**Calculated defect formation energy and maximum gap near the Fermi level of point defects in crystals that contain tellurium**

For 7 point defects in crystals that contain tellurium, I ran LDA calculations in GPAW and collected the defect formation energy and maximum gap near the Fermi level in the table below.

| crystal | crystal structure | defect | defect formation energy (eV) | max. gap near the Fermi level (eV) |
|---|---|---|---|---|
| BiSbTe3 | – | Te-on-Bi antisite, sheet, cell of 20 atoms | 1.10 | 0.21 |
| ScBiTeSeS | – | Se-on-S antisite (next to 2 Bi and 4 Sc), sheet, cell of 20 atoms | 0.40 | 0.55 |
| Sb2TeSe2 | – | Te-on-Sb antisite (next to 3 Se and 3 Te), sheet, cell of 35 atoms | 1.13 | 0.56 |
| BiSb3Te6 | – | Sb-on-Te antisite (site 5 of 6), sheet, cell of 20 atoms | 0.97 | 0.63 |
| BaTe | rock salt | H interstitial, cell of 33 atoms | 1.33 | 0.82 |
| MgCdTe2 | P3m1 | Cd vacancy, cell of 35 atoms | 2.88 | 1.29 |
| YBiTeO2 | I4mm | Bi vacancy, cell of 24 atoms | 3.25 | 1.52 |

The maximum gap near the Fermi level ranges from 0.21 eV for the Te-on-Bi antisite in BiSbTe3 up to 1.52 eV for the Bi vacancy in YBiTeO2. There is a tendency for the maximum gap near the Fermi level to be larger where the defect formation energy is higher.

The Te-on-Bi antisite in BiSbTe3 and the Se-on-S antisite in ScBiTeSeS go against this: the defect formation energy of the Te-on-Bi antisite in BiSbTe3 is higher (1.10 eV against 0.40 eV), yet its maximum gap near the Fermi level is smaller (0.21 eV against 0.55 eV). The mean maximum gap near the Fermi level is 0.47 eV among the 3 crystals that contain antimony and 1.04 eV among the others. The defect energies are for neutral defects, with atoms exchanged against the pure elements.